# Calculated minimum direct gaps of crystals that contain cadmium

The 15 crystals that contain cadmium in the table were treated with HSE06 in VASP 6.6.1, and their minimum direct gaps are given as calculated. Geometries come from a separate, earlier relaxation with PBE. The mean atomic mass is independent of the calculations, being determined by the formula.

```
crystal	structure	mean atomic mass (u)	minimum direct gap (eV)
CdPb4Te2Se3	Cm	143.3	1.1
HgCdTe2	P3m1	142.1	0.4
CdHg3SeS3	Amm2	111.2	0.5
Cd5Te4S	R3m	110.5	1.1
Mg4CdSe5	I-4m2	60.4	2.9
MgCdSn2O4	Amm2	54.8	1.5
ZnCdO2	P-4m2	52.4	1.4
ZnCdSnO4	Pmc2_1	51.5	2.0
CdF2	P4_2/mnm	50.1	4.9
VCdAgO4	Pnma	47.9	3.5
Mg3CdSeS3	Amm2	45.1	2.9
CdTiO3	R-3	41.7	4.6
BeCdO2	P3m1	38.4	0.5
CaCdF4	P4/mmm	38.1	6.4
CdAl2O4	Pnma	32.9	4.0
```

Ordered by mean atomic mass, the crystals fall roughly into the reverse order of minimum direct gap. The trend does not hold for Mg4CdSe5 relative to BeCdO2. The mean atomic mass is higher for Mg4CdSe5 (60.4 u) than for BeCdO2 (38.4 u), while the minimum direct gap is larger for Mg4CdSe5 (2.9 eV) than for BeCdO2 (0.5 eV). The mean atomic mass is 38.4 u for BeCdO2 and 38.1 u for CaCdF4, nearly equal, whereas the minimum direct gap is clearly different at 0.5 eV and 6.4 eV respectively.